**Lattice parameter a and formation energy of crystals of space group R-3m that contain tellurium**

We calculate the lattice parameter a and formation energy of 19 crystals of space group R-3m that contain tellurium. We use rev-vdW-DF2 and run the calculations in Quantum ESPRESSO 7.5. The table below shows the results. We list the mean atomic mass for comparison. It comes from the formula, not from the calculations.

```
crystal    a (Å)  formation energy (eV/atom)  mean atomic mass (u)
Al2GeTe4  3.9443                     -0.0914                  91.0
Ti2PTe2   3.6389                     -0.9475                  76.4
GaPbTe    3.9610                     -0.0210                 134.8
Sc2GeTe4  3.9213                     -0.2913                  96.1
Bi2TeSe2  4.2642                     -0.3034                 140.7
AlTe      4.1144                     -0.3964                  77.3
P2Te2Se   3.8439                      0.0927                  79.2
BTe       3.5933                      0.1755                  69.2
Zr3Te4    3.8117                     -0.6410                 112.0
Ga2Te2Se  4.0067                     -0.2280                  94.7
PbSb2Te4  4.4002                     -0.2011                 137.3
Bi2Te2Se  4.3318                     -0.3053                 150.4
Sc2Te2Se  3.9769                     -1.4032                  84.8
AlSiTe    4.0084                     -0.2551                  60.9
SnSb2Te4  4.3723                     -0.1776                 124.7
InTe      4.3568                     -0.3167                 121.2
PbBi2Te4  4.4705                     -0.2757                 162.2
GeBi2Te4  4.3611                     -0.1883                 143.0
As2Te2Se  3.9914                     -0.0647                  96.8
```

The lattice parameter a of PbBi2Te4 is 4.4705 Å. This is the largest value here. The smallest value belongs to BTe, at 3.5933 Å. The mean atomic mass and the lattice parameter a tend to rise together. A higher mean atomic mass usually goes with a larger lattice parameter a. AlSiTe has a mean atomic mass of 60.9 u and a lattice parameter a of 4.0084 Å. Zr3Te4 has a higher mean atomic mass, 112.0 u. Its lattice parameter a, 3.8117 Å, is nonetheless smaller. This pair goes against the trend. Group the crystals. Those that contain bismuth (4 of them) average 4.3569 Å in lattice parameter a. The remaining ones average 3.9961 Å.